Below are density, band gap and mean nearest-neighbour distance of 9 crystals that contain titanium. They come from PBEsol+U calculations run in VASP 6.6.1.

```
crystal,structure,density (g/cm³),band gap (eV),mean nearest-neighbour distance (Å)
TiSiO4,I-4m2,3.8,2.6,1.80
ZrTi3O8,P-42m,5.0,2.8,1.93
ZrHfTi2O8,P422,6.6,3.2,1.94
TiO2,P4_2nm,4.2,2.1,1.97
TiAg2MoO6,P4/mmm,6.4,0.0,2.04
KLaTi2O6,Amm2,5.1,2.2,2.10
Sr2TiSnO6,P4/mmm,5.7,2.4,2.14
ZrTiS4,P-4m2,3.9,0.5,2.49
ZrTiSe4,P-4m2,5.7,0.2,2.64
```

The largest mean nearest-neighbour distance belongs to ZrTiSe4. The smallest belongs to TiSiO4. On the whole, the mean nearest-neighbour distance drops as the band gap rises. The tendency does not hold for ZrHfTi2O8 and TiSiO4. ZrHfTi2O8 has a larger band gap (3.2 eV vs. 2.6 eV). Its mean nearest-neighbour distance is nonetheless larger (1.94 Å vs. 1.80 Å). Sr2TiSnO6 and TiO2 form one more exception. Sr2TiSnO6 has the larger band gap of the two, 2.4 eV against 2.1 eV. Its mean nearest-neighbour distance is larger all the same, 2.14 Å against 1.97 Å.